For 10 crystals that contain calcium I calculated minimum direct gaps with r2SCAN+D3(BJ). The runs were done in GPAW, and the results are in the table. All calculations use structures relaxed previously with PBEsol. Mean atomic mass is fixed by composition and is listed for reference, not as a result.

```
crystal          structure  mean atomic mass (u)  minimum direct gap (eV)
CaIF                P4/nmm                  62.0                      4.8
NaCaSb              P4/nmm                  61.6                      1.7
CaBe2Sb2             P-3m1                  60.3                      1.3
CaBrF               P4/nmm                  46.3                      5.8
CaBe2As2             P-3m1                  41.6                      1.8
CaZnO2               P-4m2                  34.4                      2.4
CaClF               P4/nmm                  31.5                      6.3
CaF2              fluorite                  26.0                      8.4
CaLiAlF6              P312                  20.9                      8.9
CaLiF3    cubic perovskite                  20.8                      7.4
```

- The minimum direct gap of CaLiAlF6 is the largest in the set (8.9 eV), and that of CaBe2Sb2 is the smallest (1.3 eV).
- There is an inverse tendency between minimum direct gap and mean atomic mass. Where the minimum direct gap is larger, the mean atomic mass is mostly lower.
- CaIF goes against this: its minimum direct gap is larger than that of CaBe2Sb2 (4.8 eV against 1.3 eV), yet its mean atomic mass is higher (62.0 u against 60.3 u).
- Another case of this kind concerns CaBrF and CaZnO2. Of the two, CaBrF has the larger minimum direct gap, 5.8 eV as opposed to 2.4 eV, whereas its mean atomic mass is higher: 46.3 u against 34.4 u for CaZnO2.
- Minimum direct gap decreases steadily down the group: CaClF 6.3 eV, CaBrF 5.8 eV, CaIF 4.8 eV.